### Debye temperature, lattice parameter a and bulk modulus computed for crystals of space group P3m1 that contain carbon

The following data cover 12 crystals of space group P3m1 that contain carbon. For each crystal they give the Debye temperature, lattice parameter a and bulk modulus, calculated with SevenNet-0 in SevenNet.

| crystal | elastic Debye temperature (K) | a (Å) | bulk modulus (GPa) |
|---|---|---|---|
| NbSi5C6 | 763.0 | 3.1233 | 204.49 |
| NbW2CN2 | 411.6 | 2.9372 | 306.67 |
| NbVCN | 596.4 | 2.9327 | 267.34 |
| Si5SnC6 | 745.1 | 3.1825 | 185.65 |
| Si7GeC8 | 872.4 | 3.1165 | 202.30 |
| TaWCN | 373.5 | 2.9280 | 306.26 |
| ZrWC | 341.2 | 3.1593 | 244.01 |
| Ti3Ta3Si2C4 | 447.3 | 3.1139 | 205.59 |
| TiWC | 426.6 | 3.0613 | 224.10 |
| SiC | 935.3 | 3.0951 | 206.26 |
| Ta2WCN2 | 408.9 | 2.9447 | 251.85 |
| TiNbC | 459.4 | 3.0985 | 169.35 |

The data show a tendency for the bulk modulus and the lattice parameter a to move in opposite directions. A crystal with a higher bulk modulus mostly has a smaller lattice parameter a. ZrWC runs against this tendency when compared with TiNbC. Its bulk modulus is higher, with 244.01 GPa as opposed to 169.35 GPa. Its lattice parameter a, however, is larger, with 3.1593 Å as opposed to 3.0985 Å. The mean bulk modulus is 283.03 GPa over the 4 crystals that contain nitrogen. Over all other crystals it is 205.22 GPa.